**Data on crystals of space group Amm2: maximum atomic spin moments**

The following data cover 10 crystals of space group Amm2. Their maximum atomic spin moments were calculated with LAK, using VASP. The geometries were taken from an earlier relaxation with PBE. The column of mean atomic mass follows directly from each formula rather than from the calculations.

| crystal | max. spin moment of an atom (μB) | mean atomic mass (u) |
|---|---|---|
| MnFePdPt5 | 4.1 | 149.08 |
| VMoO5 | 0.8 | 32.41 |
| CaMn5Ir2 | 4.0 | 87.40 |
| Co2Pt4Ge3 | 1.6 | 124.01 |
| Mn5ZnIr2 | 3.7 | 90.56 |
| TiFeBi2O6 | 3.6 | 61.77 |
| MnFeNi5Pd | 3.8 | 63.83 |
| Co5NiP3 | 1.4 | 49.59 |
| MgMn5Ir2 | 3.8 | 85.43 |
| MnFeNi2PdPt3 | 4.0 | 114.98 |

The largest maximum atomic spin moment in the table belongs to MnFePdPt5, at 4.1 μB, and the smallest to VMoO5, at 0.8 μB. Where the mean atomic mass is higher, the maximum atomic spin moment is generally larger too. The tendency does not hold for Co2Pt4Ge3 and MnFeNi5Pd. Here the crystal with the higher mean atomic mass, Co2Pt4Ge3 (124.01 u against 63.83 u), has the smaller maximum atomic spin moment (1.6 μB against 3.8 μB).